## Calculated mean nearest-neighbour distance, minimum optical phonon frequency and formation energy across crystals of four elements

We run VASP with r2SCAN on 11 crystals of four elements and report their calculated mean nearest-neighbour distance, minimum optical phonon frequency and formation energy in the table.

| crystal | structure | mean nearest-neighbour distance (Å) | min. optical phonon at Γ (cm⁻¹) | formation energy (eV/atom) |
|---|---|---|---|---|
| AlGaIn2N4 | P-4m2 | 1.997 | 99.06 | -0.58 |
| Ca2TiSnO6 | Pmm2 | 2.026 | 67.83 | -2.90 |
| GaIn2SbN2 | Imm2 | 2.155 | 71.29 | -0.03 |
| Ba2TiPbO6 | Fm-3m | 2.183 | 62.81 | -2.70 |
| Al4SbAs2P | Pm | 2.444 | 62.93 | -0.51 |
| Al2Ga2SbAs3 | Pm | 2.481 | 63.40 | -0.45 |
| Ca2MgSbN | P4/mmm | 2.496 | 77.67 | -1.12 |
| AlGa2SbAs2 | Imm2 | 2.503 | 63.15 | -0.38 |
| CdHgSeS | R3m | 2.592 | 25.03 | -0.49 |
| BaCdSbF | P4/nmm | 2.811 | 49.48 | -2.04 |
| KPb2PCl2 | P-6m2 | 3.019 | 41.09 | -1.07 |

Where the mean nearest-neighbour distance is larger, the minimum optical phonon frequency is usually lower. An exception is Ca2MgSbN, whose mean nearest-neighbour distance of 2.496 Å is larger than that of Ba2TiPbO6 (2.183 Å), while its minimum optical phonon frequency, 77.67 cm⁻¹, is higher than that of Ba2TiPbO6, 62.81 cm⁻¹. AlGaIn2N4 and Ca2TiSnO6 have nearly the same mean nearest-neighbour distance (1.997 Å and 2.026 Å) but clearly different values of the minimum optical phonon frequency (99.06 cm⁻¹ and 67.83 cm⁻¹). The 3 crystals that contain nitrogen have a mean minimum optical phonon frequency of 82.67 cm⁻¹, the others one of 54.47 cm⁻¹.